Formation energy, net spin moment per atom outside the frozen 4f shells and volume per atom of crystals of three elements

Here are 10 crystals of three elements, with their formation energy, net spin moment per atom outside the frozen 4f shells and volume per atom as calculated with PBE using VASP 6.6.1. Of all the numbers in the table, only the mean atomic mass is fixed by the formula instead of calculated.

```
crystal,structure,formation energy (eV/atom),"net moment per atom, without frozen 4f (μB)",mean atomic mass (u),volume per atom (Å³)
PrFe4P12,Im-3,-0.62,0.000,43.3,14.0
HoNi4P2,P4_2/mnm,-0.84,0.000,66.0,12.8
DyNiGe3,Cmmm,-0.57,0.000,87.8,18.2
PrMn9In2,P4/mbm,0.09,0.202,72.1,15.4
Tm2Co2Hg,P4/mbm,-0.28,0.250,131.3,19.1
ErCo12B6,R-3m,-0.35,0.369,49.4,9.8
TmMnP2,P4/nmm,-0.97,0.418,71.5,16.1
Pr3Cd2Co6,Im-3m,0.06,0.445,91.0,18.4
Tm3Mn4Si4,Immm,-0.52,0.818,76.3,16.5
SmTiCo11,Imm2,-0.11,1.154,65.1,12.6
```

- By and large, the larger the volume per atom, the higher the mean atomic mass.
- Not every pair fits. With a volume per atom of 14.0 Å³, PrFe4P12 is ahead of SmTiCo11 at 12.6 Å³, but its mean atomic mass of 43.3 u is lower than the 65.1 u of SmTiCo11.
- Looking at volume per atom alone, Tm2Co2Hg leads with 19.1 Å³, and ErCo12B6 trails with 9.8 Å³.
- The 3 crystals that contain thulium have a mean volume per atom of 17.2 Å³, the others one of 14.5 Å³.